Calculated Poisson's ratio and bulk modulus of crystals that contain silver

For 15 crystals that contain silver, the Poisson's ratio and bulk modulus were calculated with PET-MAD-S 1.6 using UPET, and the values are given below.

```
crystal,Poisson's ratio,bulk modulus (GPa)
MgCuAg (Imma),0.30,83.58
Ag3Au3Sn2 (Pmm2),0.41,85.85
In3AgSb2Te2 (P-4m2),0.34,42.29
SrAgSeCl (P4/nmm),0.30,41.85
Cu2AgPt (I4/mmm),0.36,153.45
ZrAg (R-3m),0.42,68.81
LiAgH3 (R3c),0.29,48.08
Ca2InAg (Amm2),0.26,33.17
Ag2SnTe2Se (Cmc2_1),0.39,41.67
AgSbS2 (Pnma),0.36,33.61
Cu5Ag3 (I4/mmm),0.33,115.96
Th2Ag (I4/mcm),0.35,72.00
Li2AlAg (Heusler),0.31,40.99
Li2Al3Ag3 (Pmmm),0.32,71.15
AgBO2 (I-42d),0.31,199.88
```

The values show no evident connection between the bulk modulus and the Poisson's ratio. Of all entries, AgBO2 has the highest bulk modulus, at 199.88 GPa, while Ca2InAg has the lowest, at 33.17 GPa.